Comparing minimum direct gaps across crystals of four elements

We use VASP 6.6.1 with HSE06 to calculate the minimum direct gaps of 20 crystals of four elements. The table shows the results. The crystal structures come from an earlier relaxation with PBEsol. We do not calculate the mean atomic mass. We take it from the formula of each crystal.

```json
[
  {"crystal": "Cs2LiInCl4 (P4mm)", "minimum direct gap (eV)": 4.2, "mean atomic mass (u)": 66.2},
  {"crystal": "CsTiTlCl6 (P3m1)", "minimum direct gap (eV)": 3.5, "mean atomic mass (u)": 66.4},
  {"crystal": "Cs2LiGaCl6 (Fm-3m)", "minimum direct gap (eV)": 4.0, "mean atomic mass (u)": 55.5},
  {"crystal": "K4TaInCl12 (R-3m)", "minimum direct gap (eV)": 2.8, "mean atomic mass (u)": 48.8},
  {"crystal": "Cs2TiAg2Se4 (P4_2/mcm)", "minimum direct gap (eV)": 2.6, "mean atomic mass (u)": 93.9},
  {"crystal": "Sc3Al2InN6 (P3m1)", "minimum direct gap (eV)": 2.8, "mean atomic mass (u)": 32.3},
  {"crystal": "Cs2TiAg2S4 (P4_2/mcm)", "minimum direct gap (eV)": 2.9, "mean atomic mass (u)": 73.1},
  {"crystal": "ScAlGa2N4 (P-42m)", "minimum direct gap (eV)": 4.2, "mean atomic mass (u)": 33.4},
  {"crystal": "W2MoTeO12 (Pmmm)", "minimum direct gap (eV)": 1.3, "mean atomic mass (u)": 49.0},
  {"crystal": "Zn3CdTe3Se (Pmm2)", "minimum direct gap (eV)": 2.0, "mean atomic mass (u)": 96.3},
  {"crystal": "Ti2GaCuS6 (R3)", "minimum direct gap (eV)": 1.0, "mean atomic mass (u)": 42.1},
  {"crystal": "Ba2HfPbO6 (Fm-3m)", "minimum direct gap (eV)": 3.9, "mean atomic mass (u)": 75.6},
  {"crystal": "Cs2LiGaCl6 (P4/mmm)", "minimum direct gap (eV)": 2.2, "mean atomic mass (u)": 55.5},
  {"crystal": "RbHf2InO6 (P4/mmm)", "minimum direct gap (eV)": 3.2, "mean atomic mass (u)": 65.3},
  {"crystal": "Al2GaSb2As (I-4m2)", "minimum direct gap (eV)": 1.2, "mean atomic mass (u)": 73.7},
  {"crystal": "BaSr2Ti3O9 (P4/mmm)", "minimum direct gap (eV)": 3.5, "mean atomic mass (u)": 40.0},
  {"crystal": "Zn2CdHgTe4 (P3m1)", "minimum direct gap (eV)": 1.2, "mean atomic mass (u)": 119.3},
  {"crystal": "CsNaICl (P4/mmm)", "minimum direct gap (eV)": 4.5, "mean atomic mass (u)": 79.6},
  {"crystal": "Rb2CdPbCl6 (P4/mmm)", "minimum direct gap (eV)": 3.1, "mean atomic mass (u)": 70.3},
  {"crystal": "Li5PS4Cl2 (Amm2)", "minimum direct gap (eV)": 3.9, "mean atomic mass (u)": 22.1}
]
```

The largest minimum direct gap we find is that of CsNaICl, 4.5 eV, and the smallest minimum direct gap is that of Ti2GaCuS6, 1.0 eV. For this set of crystals, knowing the mean atomic mass tells us little about the minimum direct gap. The 3 crystals that contain tellurium have a mean minimum direct gap of 1.5 eV, while the others average 3.1 eV. K4TaInCl12 and W2MoTeO12 have nearly the same mean atomic mass (48.8 u and 49.0 u), but their minimum direct gaps differ clearly (2.8 eV and 1.3 eV).